**Data brief: outward shift of the neighbours, gap between filled and empty levels, maximum atomic spin moment and maximum shift of a host atom of point defects in crystals that contain oxygen**

Calculated values of outward shift of the neighbours, gap between filled and empty levels, maximum atomic spin moment and maximum shift of a host atom are given for 21 point defects in crystals that contain oxygen. The calculations used PBE in the unnamed code.

| crystal | crystal structure | defect | mean outward shift of neighbours (Å) | gap between filled and empty levels (eV) | max. spin moment of an atom (μB) | max. shift of a host atom (Å) |
|---|---|---|---|---|---|---|
| Na6MgO4 | P6_3mc | Mg vacancy, cell of 43 atoms | 0.16 | 0.00 | 0.504 | 0.21 |
| Sc3GaO6 | R-3 | Ga vacancy, cell of 39 atoms | 0.14 | 0.00 | 0.315 | 0.16 |
| Li2CuWMoO8 | P1 | Li vacancy (site 1 of 2), cell of 25 atoms | 0.11 | 0.05 | 0.572 | 0.19 |
| CaCrO4 | I4_1/amd | Ca vacancy, cell of 35 atoms | 0.06 | 0.00 | 0.142 | 0.08 |
| Al3GaO6 | Cm | Al vacancy (site 1 of 3), cell of 29 atoms | 0.24 | 0.00 | 0.477 | 0.40 |
| BaBe3O4 | P-62c | Be vacancy (4-fold site), cell of 63 atoms | 0.29 | 0.00 | 0.236 | 0.35 |
| FeSbO4 | I-4m2 | Sb vacancy, cell of 35 atoms | 0.21 | 0.16 | 3.565 | 0.58 |
| SrFe2P4O14 | P-1 | Fe vacancy (site 2 of 2), cell of 41 atoms | 0.26 | 0.00 | 3.731 | 0.48 |
| MgZn3Cd2O6 | Cm | Cd vacancy (site 1 of 2), cell of 35 atoms | 0.07 | 0.00 | 0.300 | 0.19 |
| AlFe2BiO6 | R3 | Bi vacancy, cell of 39 atoms | 0.02 | 0.00 | 3.492 | 0.35 |
| Lu2TaNbO8 | P2 | Lu vacancy (site 1 of 2), cell of 23 atoms | 0.17 | 0.07 | 0.445 | 0.32 |
| Si3GeSn4O16 | Imm2 | Sn vacancy (site 3 of 4), cell of 23 atoms | 0.07 | 0.00 | 0.475 | 0.13 |
| Zr2HfTiO8 | Pm | Zr vacancy (site 1 of 2), cell of 23 atoms | 0.14 | 0.00 | 0.872 | 0.39 |
| FeAgC2O6 | R-3 | O vacancy, cell of 29 atoms | 0.41 | 0.00 | 3.464 | 0.61 |
| Si2GeO6 | C2 | Ge vacancy, cell of 35 atoms | 0.00 | 0.32 | 0.662 | 0.16 |
| GeSnO4 | P2_1/c | Ge vacancy, cell of 35 atoms | 0.12 | 0.00 | 0.450 | 0.33 |
| AlCuO2 | P6_3/mmc | Al vacancy, −2.4% biaxial strain in the (0001) plane, cell of 31 atoms | 0.12 | 0.00 | 0.244 | 0.12 |
| MgGeO3 | C2/m | Mg vacancy, cell of 29 atoms | 0.15 | 0.00 | 0.420 | 0.29 |
| Mg2ZnCdO4 | Cm | Zn vacancy (site 1 of 2), cell of 31 atoms | 0.13 | 0.00 | 0.294 | 0.23 |
| Mg2ZnHgO4 | Amm2 | Zn vacancy, cell of 31 atoms | 0.60 | 0.00 | 0.294 | 1.11 |
| TaNbAl2N4O2 | P1 | Al vacancy (site 1 of 2), cell of 29 atoms | 0.21 | 0.00 | 0.605 | 0.32 |

As a tendency, a larger maximum shift of a host atom goes with a larger outward shift of the neighbours. The Bi vacancy in AlFe2BiO6 and the Ga vacancy in Sc3GaO6 run against this: the Bi vacancy in AlFe2BiO6 has the larger maximum shift of a host atom (0.35 Å against 0.16 Å), yet its outward shift of the neighbours is smaller, 0.02 Å against 0.14 Å. The mean maximum shift of a host atom is 0.51 Å over the 4 crystals that contain iron and 0.29 Å over the remainder. Values of maximum shift of a host atom range from 0.08 Å for the Ca vacancy in CaCrO4 to 1.11 Å for the Zn vacancy in Mg2ZnHgO4.